# Crystals that contain silicon: mean nearest-neighbour distance, density and formation energy

Using PBEsol in VASP 6.6.1, we obtained the mean nearest-neighbour distance, density and formation energy of 9 crystals that contain silicon. The table shows them.

| crystal | mean nearest-neighbour distance (Å) | density (g/cm³) | formation energy (eV/atom) |
|---|---|---|---|
| Si3P2N2 (P2_1/m) | 1.889 | 2.893 | -0.4375 |
| NiRuSi2 (Pmc2_1) | 2.331 | 7.129 | -0.6352 |
| TaNiSi4 (R-3m) | 2.349 | 6.653 | -0.2806 |
| SiGe (Pm) | 2.380 | 3.930 | 0.0110 |
| ZnCoSi2As2 (R3m) | 2.419 | 5.728 | 0.0265 |
| ZnPtSi (half-Heusler) | 2.507 | 9.874 | -0.4406 |
| ZrTaSi4 (F222) | 2.588 | 7.019 | -0.6127 |
| Sr2Au2SiGe (Pmm2) | 2.763 | 7.670 | -0.6762 |
| Si3Sn (Fm-3m) | 2.836 | 4.798 | 0.4895 |

The formation energy is highest for Si3Sn, at 0.4895 eV/atom, and lowest for Sr2Au2SiGe, at -0.6762 eV/atom. The density largely runs against the formation energy. Crystals with a higher formation energy mostly show a lower density. ZnCoSi2As2 and Si3P2N2 go against this trend. The formation energy of ZnCoSi2As2 is higher (0.0265 eV/atom against -0.4375 eV/atom). Yet its density is higher: 5.728 g/cm³ against 2.893 g/cm³. Compare Si3P2N2 and ZnPtSi. Their formation energies, -0.4375 eV/atom and -0.4406 eV/atom, are almost equal. Their densities, 2.893 g/cm³ and 9.874 g/cm³, are clearly different.